The electron affinity and band gap of 9 films that contain selenium are shown below. They were computed with VASP 6.6.1 at the MS2 level. Structure relaxation was done earlier, with PBE.

<table>
<tr><th>crystal</th><th>crystal structure</th><th>film</th><th>electron affinity (eV)</th><th>band gap (eV)</th></tr>
<tr><td>CdSe(110)</td><td>–</td><td>13 Å, Se at the surface</td><td>4.50</td><td>1.392</td></tr>
<tr><td>Cd3Se2S(110)</td><td>–</td><td>13 Å, S at the surface</td><td>4.55</td><td>1.374</td></tr>
<tr><td>Mg3Se2S(11-20)</td><td>P3m1</td><td>8.3 Å</td><td>3.07</td><td>3.397</td></tr>
<tr><td>GeSnTeSe(11-20)</td><td>R3m</td><td>6.3 Å</td><td>4.27</td><td>0.526</td></tr>
<tr><td>BiSeCl(010)</td><td>Pnma</td><td>8.3 Å</td><td>3.83</td><td>2.284</td></tr>
<tr><td>Cd5Se2S3(11-20)</td><td>R3m</td><td>8.5 Å</td><td>4.26</td><td>1.808</td></tr>
<tr><td>Ge3TeSeS(010)</td><td>Cm</td><td>10.0 Å</td><td>4.34</td><td>0.752</td></tr>
<tr><td>Cd3TeSe2(110)</td><td>–</td><td>13 Å, Te at the surface</td><td>4.30</td><td>1.101</td></tr>
<tr><td>Cd2TeSe(11-20)</td><td>P3m1</td><td>9.1 Å</td><td>4.02</td><td>1.724</td></tr>
</table>

The band gap and the electron affinity tend to move in opposite directions. A larger band gap usually goes with a smaller electron affinity. The tendency does not hold for CdSe(110) and GeSnTeSe(11-20). The band gap of CdSe(110) is larger: 1.392 eV against 0.526 eV. But its electron affinity is larger: 4.50 eV against 4.27 eV. The mean band gap is 1.026 eV for the 4 crystals that contain tellurium. It is 2.051 eV for the rest.